## Calculated maximum zone-centre phonon frequency without LO shift, density and minimum optical phonon frequency of crystals of space group Immm that contain nitrogen

Below you will find 7 crystals of space group Immm that contain nitrogen. Their maximum zone-centre phonon frequency without LO shift, density and minimum optical phonon frequency were computed with SevenNet-l3i5 in SevenNet 0.13.0.

```
crystal     max. phonon at Γ, no LO shift (cm⁻¹)  density (g/cm³)  min. optical phonon at Γ (cm⁻¹)
Hf3Ru2N5                                     537            11.91                          -265.36
Ti2WN3                                       491             9.04                          -114.15
Ti2MoN3                                      497             6.60                          -108.29
ZrCr2N3                                      512             6.51                           -48.54
Sn2SN2                                       642             5.64                          -101.75
YSc2N3                                       555             4.81                           180.41
Sc3Ti2N3O4                                   832             4.12                          -303.04
```

On the whole, a higher density goes with a lower maximum zone-centre phonon frequency without LO shift in this table. Expect some exceptions. An example that breaks the pattern: Hf3Ru2N5 (density 11.91 g/cm³, maximum zone-centre phonon frequency without LO shift 537 cm⁻¹) and Ti2MoN3 (density 6.60 g/cm³, maximum zone-centre phonon frequency without LO shift 497 cm⁻¹). Although the density of Hf3Ru2N5 is higher, its maximum zone-centre phonon frequency without LO shift is higher. The highest density in the table belongs to Hf3Ru2N5 (11.91 g/cm³). The lowest density belongs to Sc3Ti2N3O4 (4.12 g/cm³). A word on reading the table: frequencies listed as negative are really imaginary. Their presence tells us that this form of the structure is not stable.